# Crystals with the zinc-blende structure: bulk modulus, lattice parameter a and maximum zone-centre phonon frequency without LO shift

The table lists the bulk modulus, lattice parameter a and maximum zone-centre phonon frequency without LO shift of 7 crystals with the zinc-blende structure, calculated with LAK in VASP.

```
crystal  bulk modulus (GPa)  a (Å)  max. phonon at Γ, no LO shift (cm⁻¹)
SiC                   219.7  4.367                                796.90
SnC                   131.4  5.100                                564.17
InN                   125.0  5.059                                450.27
CdS                    58.1  5.973                                228.89
HgS                    52.8  6.047                                135.27
AlSb                   52.4  6.267                                317.22
InSb                   38.4  6.705                                169.92
```

On the whole, as lattice parameter a rises, bulk modulus falls, with some departures. The tendency fails for SnC and InN. Although SnC has the larger lattice parameter a (5.100 Å against 5.059 Å), its bulk modulus is higher (131.4 GPa against 125.0 GPa). Of all entries, InSb has the largest lattice parameter a, at 6.705 Å, and SiC the smallest, at 4.367 Å.